## Calculated surface energy, minimum direct gap and electron affinity of films that contain tellurium

This table covers 15 films that contain tellurium. Their surface energy, minimum direct gap and electron affinity were obtained from calculations with PBEsol in VASP.

\begin{tabular}{lrrrrr}
\hline
crystal & crystal structure & film & surface energy (J/m²) & minimum direct gap (eV) & electron affinity (eV) \\
\hline
Cs2Te(001) & Pnma & 22.8 Å & 0.2 & 1.8 & 1.4 \\
SrTe(110) & rock salt & 9.4 Å & 0.6 & 1.8 & 2.6 \\
Mg4TeSeS2(11-20) & P3m1 & 4.2 Å & 0.4 & 3.1 & 3.2 \\
Mg6Te5Se(10-10) & P-3m1 & 7.1 Å & 0.7 & 0.9 & 3.3 \\
Cd3TeSeS(11-20) & P3m1 & 4.3 Å & 0.2 & 2.0 & 3.7 \\
GeSnTe2(110) & P4/mmm & 12.2 Å & 0.2 & 0.5 & 3.8 \\
Pb5Te2Se3(100) & C2/m & 6.4 Å & 0.5 & 0.8 & 3.9 \\
ZnCdTeSe(11-20) & P3m1 & 8.5 Å & 0.1 & 1.6 & 3.9 \\
LiScTe2(11-20) & R3m & 4.6 Å & 0.1 & 1.7 & 4.0 \\
GeTe(11-20) & R3m & 10.4 Å & 0.4 & 0.6 & 4.3 \\
Cd2Pb3Te2S3(11-20) & R3m & 6.3 Å & 0.4 & 0.4 & 4.3 \\
Ge3SnTe4(010) & Cm & 6.3 Å & 0.4 & 0.5 & 4.3 \\
Hg2TeSe(11-20) & R3m & 9.0 Å & 0.2 & 0.6 & 4.5 \\
InCuTe2(110) & I-42d & 6.6 Å & 0.4 & 0.7 & 4.6 \\
RuTe2(001) & Pa-3 & 12.8 Å & 1.0 & 0.3 & 4.6 \\
\hline
\end{tabular}

As the minimum direct gap increases, the electron affinity tends to decrease. Take InCuTe2(110) and GeSnTe2(110). The minimum direct gap of InCuTe2(110) is larger, 0.7 eV against 0.5 eV, but its electron affinity, 4.6 eV, is larger than that of GeSnTe2(110), 3.8 eV. The 3 crystals that contain sulfur have a mean minimum direct gap of 1.8 eV. For the others, the mean is 1.0 eV. The minimum direct gap is largest for Mg4TeSeS2(11-20), with 3.1 eV, and smallest for RuTe2(001), with 0.3 eV.